Calculated longitudinal speed of sound, transverse speed of sound and volume per atom for crystals of space group C2/m that contain oxygen

This table covers 6 crystals of space group C2/m that contain oxygen. Listed are longitudinal speed of sound, transverse speed of sound and volume per atom, calculated at the PBEsol level with VASP.

| crystal | longitudinal speed of sound (km/s) | transverse speed of sound (km/s) | volume per atom (Å³) |
|---|---|---|---|
| Si2GePbO8 | 7.696 | 4.29 | 9.6 |
| Zn2AlGa2InO8 | 6.880 | 3.66 | 10.7 |
| VInCd2O6 | 6.176 | 3.05 | 11.6 |
| AlInCu2O4 | 6.244 | 3.03 | 11.8 |
| InCu3Rh2O6 | 5.639 | 2.42 | 12.2 |
| MgH4Cl2O2 | 4.296 | 2.29 | 12.4 |

Values of volume per atom range from 9.6 Å³ for Si2GePbO8 to 12.4 Å³ for MgH4Cl2O2. Sorted by transverse speed of sound, the crystals stand in exactly the reverse order of a sort by volume per atom. Whether each of these crystals can actually be made is not settled by calculations of this kind. Some of them exist only on paper.